The table below lists the formation energy and volume per atom of 15 crystals of four elements, which I calculated with PBE in VASP 6.6.1. The mean atomic mass in the table is not a result of the calculations. It follows directly from the formula.

| crystal | structure | mean atomic mass (u) | formation energy (eV/atom) | volume per atom (Å³) |
|---|---|---|---|---|
| CaCo6Sb3As | P-6m2 | 76 | −0.17 | 15.42 |
| Lu12MnFe2Pb2 | I4/mmm | 158 | −0.21 | 25.11 |
| CdHg3SeS3 | Amm2 | 111 | −0.25 | 27.71 |
| TiV2MoSi8 | Pmm2 | 39 | −0.31 | 13.76 |
| ZrSiGe2S8 | Immm | 43 | −0.37 | 20.50 |
| Zr2HfMn2Ge6 | Pmmn | 82 | −0.43 | 17.02 |
| Sc3MnBC3 | Cm | 30 | −0.47 | 11.82 |
| CoNi2RuSi4 | Pm | 49 | −0.53 | 12.50 |
| NbNiAsP | Pnma | 64 | −0.57 | 14.78 |
| Ta3NbAs3P | C2 | 111 | −0.66 | 17.22 |
| CaLiZr2Pt12 | I4/mmm | 161 | −0.77 | 16.25 |
| MgMnTeO | Pm | 56 | −0.96 | 17.14 |
| Cs2Pb2Br3Cl3 | P-4m2 | 103 | −1.46 | 40.68 |
| LaTa2AlO8 | C2 | 55 | −2.95 | 13.51 |
| Ba2SrTi3O9 | P4/mmm | 43 | −3.11 | 12.83 |

Where the volume per atom is larger, the mean atomic mass is mostly higher as well. Not every pair fits. For ZrSiGe2S8 and CaCo6Sb3As the volume per atom is 20.50 Å³ and 15.42 Å³, the mean atomic mass 43 u and 76 u, so ZrSiGe2S8 has the lower mean atomic mass in spite of its larger volume per atom. At one end of the range in volume per atom stands Cs2Pb2Br3Cl3 with 40.68 Å³, at the other Sc3MnBC3 with 11.82 Å³.